Table contents: lattice parameter a, formation energy and density of 9 crystals of space group F-43m that contain oxygen, from MACE-MPA-0+D3(BJ) calculations performed with MACE 0.3.16.

\begin{tabular}{lrrr}
\hline
crystal & a (Å) & formation energy (eV/atom) & density (g/cm³) \\
\hline
ZrSiO4 & 8.3177 & -3.01 & 2.116 \\
ZnSO4 & 7.8766 & -1.53 & 2.194 \\
MgAl4CdO8 & 8.2657 & -2.91 & 4.383 \\
KNaTaNbO6 & 7.9970 & -2.74 & 5.610 \\
BaSrZrTiO6 & 8.1620 & -3.40 & 5.620 \\
SrMgHfTiO6 & 7.9475 & -3.12 & 5.746 \\
MgGa4CdO8 & 8.5415 & -2.10 & 5.794 \\
MgIn4CdO8 & 9.1244 & -1.87 & 6.330 \\
TaPbSbO6 & 7.9453 & -2.10 & 8.024 \\
\hline
\end{tabular}

Within this table, lattice parameter a does not follow density in any evident way. The homologous series MgAl4CdO8 8.2657 Å, MgGa4CdO8 8.5415 Å, MgIn4CdO8 9.1244 Å shows a monotonic increase of lattice parameter a.